# Crystals of space group R3m: volume per atom and Poisson's ratio

The table below lists the volume per atom and Poisson's ratio of 10 crystals of space group R3m, calculated with PET-OMAD-S+D3(BJ) in UPET.

| crystal | volume per atom (Å³) | Poisson's ratio |
|---|---|---|
| Bi2Sb2Te2Se3S | 26.775 | 0.2685 |
| Sb2Te2S | 26.970 | 0.3214 |
| AsPTe2Se | 22.981 | 0.3010 |
| Mo2TeSe2S | 18.946 | 0.2442 |
| HfSiC2 | 12.786 | 0.3592 |
| Ga3In2P5 | 21.576 | 0.2947 |
| TiSi3C4 | 10.769 | 0.3068 |
| As2Te2Se | 23.923 | 0.3269 |
| Al2GaIn2As5 | 24.200 | 0.3000 |
| Zn2PBr | 21.964 | 0.3212 |

The Poisson's ratio ranges from 0.2442 for Mo2TeSe2S to 0.3592 for HfSiC2. No clear connection between volume per atom and Poisson's ratio appears in these data. Split by whether they contain sulfur, the crystals give mean values of Poisson's ratio of 0.2780 for the 3 that do and 0.3157 for those that do not.